The table below lists the density and volume per atom of 7 crystals that contain rubidium, all of which were calculated with PBE in the unnamed plane-wave code.

```
crystal   structure  density (g/cm³)  volume per atom (Å³)
RbGe2Sb3   P6_3/mmc              5.5                 30.07
RbPtH6        Pm-3m              6.9                  8.58
Rb4As         Pm-3m              1.8                 77.74
Rb3Cl        I4/mmm              2.0                 61.24
RbTlSe       P4/nmm              5.5                 37.18
RbRe2        P6/mmm              8.3                 30.39
Rb3Zn        I4/mmm              2.1                 64.77
```

Of all the crystals in the table, RbRe2 has the highest density at 8.3 g/cm³, while Rb4As has the lowest density at 1.8 g/cm³. In most cases, the crystals with a higher density are the ones whose volume per atom is smaller, so the two properties tend to change in opposite directions.

An example that breaks the trend is RbRe2, whose density of 8.3 g/cm³ is higher than the 5.5 g/cm³ of RbGe2Sb3, but whose volume per atom of 30.39 Å³ is larger than the 30.07 Å³ of RbGe2Sb3. The reason RbRe2 is denser than RbGe2Sb3, despite its larger volume per atom, lies entirely in the atomic masses. The atoms of RbRe2 weigh 152.6 u on average, compared with 99.3 u for RbGe2Sb3, and because density equals mean atomic mass divided by volume per atom, this outweighs the difference in volume.